### Calculated band gap, volume per atom and density for crystals that contain gallium

The band gap, volume per atom and density of 13 crystals that contain gallium were computed in VASP at the AM05 level and are listed here.

```
crystal              band gap (eV)  volume per atom (Å³)  density (g/cm³)
GaCuSn (I4mm)                 0.00                 17.85            7.814
ZnGa2Ni (P-3m1)               0.00                 15.44            7.086
GaN (WC type)                 0.00                  9.92            7.007
GaInCu2O4 (P-3m1)             0.49                 12.34            6.316
Ga2Te5 (I4/m)                 0.89                 31.26            5.900
Sc3Al3Ga2Ir (P-62m)           0.00                 17.27            5.848
GaInAs2 (P-4m2)               0.00                 25.53            5.438
Sc3GaN4 (R-3m)                0.41                 10.73            5.040
GaAlN2 (P-4m2)                2.88                 10.90            4.748
Al2Ga2InAs5 (Imm2)            0.68                 23.91            4.741
AlGaBN3 (P3m1)                2.78                  9.24            4.480
Cs2GaBSe6 (P2_1)              1.74                 32.45            4.197
Al2GaB3N6 (P3m1)              3.47                  8.30            4.002
```

Where the band gap is larger, the density is usually lower. The tendency fails for GaInCu2O4 and GaInAs2. Although GaInCu2O4 has the larger band gap, 0.49 eV against 0.00 eV, its density of 6.316 g/cm³ is higher than the 5.438 g/cm³ of GaInAs2. For the rest of the table the mean band gap is 0.54 eV, compared with 2.66 eV for the 3 crystals that contain boron.

Band gaps from AM05 typically fall short of measured values.